Computed elastic constant C11, density and lattice parameter a of crystals with the rock-salt structure

Calculations with LDA in GPAW 26.7.0 supply the elastic constant C11, density and lattice parameter a of 20 crystals with the rock-salt structure, and the table collects the results.

```
crystal,C11 (GPa),density (g/cm³),a (Å)
ScGe,207.7,4.99,5.39
MgSe,136.3,4.38,5.39
SnTe,147.9,6.81,6.22
GeC,331.6,7.02,4.31
GeTe,186.0,6.66,5.84
SnSe,160.0,6.47,5.89
ScP,259.3,3.58,5.20
GaTe,117.7,6.91,5.74
PbS,164.7,7.99,5.83
HgSe,123.6,10.47,5.62
TiC,595.3,5.13,4.26
SnS,168.8,5.48,5.68
TaN,833.0,15.81,4.34
PbSe,152.7,8.66,6.03
ZrSi,306.8,5.31,5.30
LaS,235.6,5.91,5.77
TiN,694.6,5.64,4.18
SrO,207.5,5.26,5.08
GeSe,201.5,6.03,5.51
ScSb,185.7,5.87,5.73
```

Crystals with a higher elastic constant C11 tend to have a smaller lattice parameter a, although this is a tendency rather than a strict rule. Compare GeTe with MgSe: GeTe has the higher elastic constant C11, 186.0 GPa against 136.3 GPa, while its lattice parameter a of 5.84 Å is larger than the 5.39 Å of MgSe. Along SnS 168.8 GPa, SnSe 160.0 GPa, SnTe 147.9 GPa, where only one element changes down its group, the elastic constant C11 decreases from each crystal to the next.